### Films that contain nickel: density of states near the Fermi level and maximum atomic spin moment

PBEsol calculations in FLEUR MaX-R8.1 supplied the density of states near the Fermi level and maximum atomic spin moment of the 8 films that contain nickel in the following table. No relaxation was performed at this stage. The structures had already been relaxed with LDA.

```
crystal          crystal structure                     film  DOS within 0.2 eV of the Fermi level (states/eV per atom)  max. spin moment of an atom (μB)
Fe2CoNi(110)                P4/mmm                    6.8 Å                                                      1.242                               2.7
MnFe2Ni(110)                P4/mmm                    3.4 Å                                                      1.351                               3.0
Ni5Pd2(111)                      –  14 Å, Pd at the surface                                                      1.405                               0.7
Ni5Ru2(111)                      –  14 Å, Ru at the surface                                                      1.522                               0.6
MnZn2Ni(110)                P4/mmm                    7.4 Å                                                      0.680                               3.1
Ni2CuPt2Ir(001)                  –  12 Å, Ir at the surface                                                      1.445                               0.4
CoNi2CuPt2(001)                  –  12 Å, Co at the surface                                                      1.281                               1.8
Fe2Ni5(111)                      –  14 Å, Fe at the surface                                                      1.396                               2.3
```

The density of states near the Fermi level ranges from 0.680 states/eV per atom for MnZn2Ni(110) to 1.522 states/eV per atom for Ni5Ru2(111). The maximum atomic spin moment and the density of states near the Fermi level broadly run against each other: crystals whose maximum atomic spin moment is larger mostly have a lower density of states near the Fermi level. An exception is MnFe2Ni(110): its maximum atomic spin moment is larger than that of Fe2CoNi(110) (3.0 μB against 2.7 μB), yet its density of states near the Fermi level is higher (1.351 states/eV per atom against 1.242 states/eV per atom).